None of the numbers in this table were measured. They are the band gaps of 12 crystals with the cubic perovskite structure, computed with WC in Elk 10.4.9. These calculations start from structures that had already been relaxed, using r2SCAN rather than the method applied here. The mean atomic mass in the table is not a result of the calculations. It follows directly from the chemical formula.

```json
[
  {"crystal": "BaTaO3", "mean atomic mass (u)": 73.3, "band gap (eV)": 0.0},
  {"crystal": "BaNbO3", "mean atomic mass (u)": 55.6, "band gap (eV)": 0.0},
  {"crystal": "SrSnO3", "mean atomic mass (u)": 50.9, "band gap (eV)": 1.3},
  {"crystal": "SnPbO3", "mean atomic mass (u)": 74.8, "band gap (eV)": 1.3},
  {"crystal": "PbTiO3", "mean atomic mass (u)": 60.6, "band gap (eV)": 1.6},
  {"crystal": "BaTiO3", "mean atomic mass (u)": 46.6, "band gap (eV)": 1.8},
  {"crystal": "SrTiO3", "mean atomic mass (u)": 36.7, "band gap (eV)": 1.8},
  {"crystal": "TiGeO3", "mean atomic mass (u)": 33.7, "band gap (eV)": 2.0},
  {"crystal": "PbZrO3", "mean atomic mass (u)": 69.3, "band gap (eV)": 2.3},
  {"crystal": "NaMgF3", "mean atomic mass (u)": 20.9, "band gap (eV)": 6.1},
  {"crystal": "CsMgF3", "mean atomic mass (u)": 42.8, "band gap (eV)": 6.8},
  {"crystal": "KMgF3", "mean atomic mass (u)": 24.1, "band gap (eV)": 7.2}
]
```

Of the crystals in the table, 9 contain oxygen. Their mean band gap is 1.3 eV, against 6.7 eV for the others. On the whole, the mean atomic mass and the band gap move in opposite directions: where the mean atomic mass is higher, the band gap is usually smaller. Compare PbZrO3 and SrSnO3: the mean atomic mass is higher for PbZrO3 (69.3 u, against 50.9 u), while the band gap is larger (2.3 eV, against 1.3 eV).

Band gaps calculated with WC are usually smaller than measured ones.